# Comparing crystals that contain titanium by Grüneisen parameter, heat capacity at 300 K and mean nearest-neighbour distance

Here we collect 6 crystals that contain titanium and their Grüneisen parameter, heat capacity at 300 K and mean nearest-neighbour distance. Every value was calculated with PBEsol, using Quantum ESPRESSO.

| crystal | Grüneisen parameter at 300 K | isobaric heat capacity at 300 K (J/(K·mol of atoms)) | mean nearest-neighbour distance (Å) |
|---|---|---|---|
| Hf3TiH8 (I4/mmm) | 1.3 | 10 | 1.962 |
| MgTiB4 (Pmmm) | 1.3 | 16 | 1.963 |
| PbTiO3 (P4mm) | 0.0 | 20 | 1.991 |
| Zr2TiB6 (R-3m) | 1.3 | 16 | 2.007 |
| Ti4CN3 (Pm-3m) | 1.8 | 18 | 2.112 |
| TiAl2 (Cmcm) | 1.5 | 23 | 2.720 |

Of all crystals in the table, TiAl2 has the largest mean nearest-neighbour distance (2.720 Å) and Hf3TiH8 the smallest mean nearest-neighbour distance (1.962 Å). On the whole, the mean nearest-neighbour distance and the heat capacity at 300 K go up together: a larger mean nearest-neighbour distance tends to come with a higher heat capacity at 300 K. Zr2TiB6 and PbTiO3 go the other way. Although the mean nearest-neighbour distance of Zr2TiB6 (2.007 Å) is larger than that of PbTiO3 (1.991 Å), the heat capacity at 300 K of Zr2TiB6 (16 J/(K·mol of atoms)) is lower than that of PbTiO3 (20 J/(K·mol of atoms)).